Calculated band gaps for crystals that contain tin

Using ABINIT 10.8.3 and LDA, I worked out the band gaps of 10 crystals that contain tin. The results are gathered in the table. I used crystal structures that had already been relaxed with PBEsol. Unlike the other values, the mean atomic mass comes straight from the chemical formula.

\begin{tabular}{lrrr}
\hline
crystal & structure & mean atomic mass (u) & band gap (eV) \\
\hline
Si2SnO6 & C2 & 30.10 & 3.235 \\
Si2Sn & P6/mmm & 58.29 & 0.000 \\
HfSnO2 & P321 & 82.30 & 0.000 \\
Ba2TiSnO6 & Amm2 & 53.72 & 2.142 \\
GeSn & Imm2 & 95.67 & 0.000 \\
Pt3Sn & Cu3Au type & 175.99 & 0.000 \\
SnO2 & I4\_1/amd & 50.24 & 1.418 \\
SnO2 & P4\_2/nmc & 50.24 & 0.885 \\
SnSb & rock salt & 120.23 & 0.000 \\
BaNaNbSnO6 & F-43m & 46.79 & 3.298 \\
\hline
\end{tabular}

On average, the band gap is 1.830 eV for the 6 crystals that contain oxygen and 0.000 eV for the rest. The band gap and the mean atomic mass largely move against each other: the larger the one, the lower the other, as a rule. Ba2TiSnO6 and SnO2 (P4_2/nmc) break the pattern. With 2.142 eV, Ba2TiSnO6 has the larger band gap (against 0.885 eV for SnO2 (P4_2/nmc)), while its mean atomic mass of 53.72 u is higher than the 50.24 u of SnO2 (P4_2/nmc).